Every value in the table below is a calculated one: SevenNet was used with SevenNet-l3i5 to obtain the mean nearest-neighbour distance, shear modulus, transverse speed of sound and Poisson's ratio of 11 crystals of space group C2/c.

| crystal | mean nearest-neighbour distance (Å) | shear modulus (GPa) | transverse speed of sound (km/s) | Poisson's ratio |
|---|---|---|---|---|
| CsAlS2 | 2.6324 | 6.0 | 1.46 | 0.29 |
| In2CuSn2 | 2.7853 | 8.0 | 1.05 | 0.42 |
| BaS2 | 2.4834 | 12.1 | 1.82 | 0.30 |
| CdCoO3 | 1.9093 | 16.6 | 1.63 | 0.43 |
| MgTeH2O5 | 1.5715 | 21.8 | 2.50 | 0.26 |
| CaCdSi2O6 | 1.7613 | 31.6 | 2.82 | 0.31 |
| CdSi2SnO6 | 1.7694 | 36.8 | 2.78 | 0.31 |
| LaYSi2O7 | 1.7675 | 44.0 | 3.23 | 0.34 |
| Mn5B2 | 2.0759 | 74.8 | 3.16 | 0.37 |
| Fe5B2 | 2.0600 | 82.5 | 3.33 | 0.31 |
| Zr2HfN3 | 2.2658 | 122.3 | 3.64 | 0.29 |

The Poisson's ratio ranges from 0.26 for MgTeH2O5 up to 0.43 for CdCoO3. There is no obvious tendency connecting Poisson's ratio and transverse speed of sound in this table, so one cannot be used to guess the other.